Each row is one of 9 films with (10-10) faces. The columns give the work function, density of states near the Fermi level and net spin moment per atom. These are calculated values, obtained with PBEsol in SIESTA. The structures used here come from an earlier relaxation with PBE.

```json
[
  {"crystal": "Zr2VN3(10-10)", "crystal structure": "–", "film": "8 Å, V at the surface", "work function (eV)": 3.2, "DOS within 0.2 eV of the Fermi level (states/eV per atom)": 0.612, "net moment per atom (μB)": 0.2},
  {"crystal": "Co2Pd(10-10)", "crystal structure": "P6_3/mmc", "film": "14.5 Å", "work function (eV)": 4.3, "DOS within 0.2 eV of the Fermi level (states/eV per atom)": 1.307, "net moment per atom (μB)": 1.4},
  {"crystal": "Co2Rh(10-10)", "crystal structure": "CdI2 type", "film": "4.5 Å", "work function (eV)": 4.5, "DOS within 0.2 eV of the Fermi level (states/eV per atom)": 1.421, "net moment per atom (μB)": 1.5},
  {"crystal": "CoRh(10-10)", "crystal structure": "R-3m", "film": "4.6 Å", "work function (eV)": 4.6, "DOS within 0.2 eV of the Fermi level (states/eV per atom)": 1.557, "net moment per atom (μB)": 1.4},
  {"crystal": "CoRu(10-10)", "crystal structure": "P-3m1", "film": "9.2 Å", "work function (eV)": 4.6, "DOS within 0.2 eV of the Fermi level (states/eV per atom)": 1.212, "net moment per atom (μB)": 0.8},
  {"crystal": "NbMnAs2(10-10)", "crystal structure": "P-3m1", "film": "6.2 Å", "work function (eV)": 4.7, "DOS within 0.2 eV of the Fermi level (states/eV per atom)": 0.558, "net moment per atom (μB)": 0.9},
  {"crystal": "CrSb(10-10)", "crystal structure": "NiAs type", "film": "3.5 Å", "work function (eV)": 4.7, "DOS within 0.2 eV of the Fermi level (states/eV per atom)": 1.094, "net moment per atom (μB)": 1.6},
  {"crystal": "MnCdTe2(10-10)", "crystal structure": "P-3m1", "film": "14.7 Å", "work function (eV)": 4.9, "DOS within 0.2 eV of the Fermi level (states/eV per atom)": 0.272, "net moment per atom (μB)": 1.2},
  {"crystal": "NiAu(10-10)", "crystal structure": "R-3m", "film": "6.5 Å", "work function (eV)": 5.1, "DOS within 0.2 eV of the Fermi level (states/eV per atom)": 1.600, "net moment per atom (μB)": 0.3}
]
```

CrSb(10-10) has the largest net spin moment per atom in the table, 1.6 μB. Zr2VN3(10-10) has the smallest net spin moment per atom, 0.2 μB. In this table, the net spin moment per atom says little about the density of states near the Fermi level.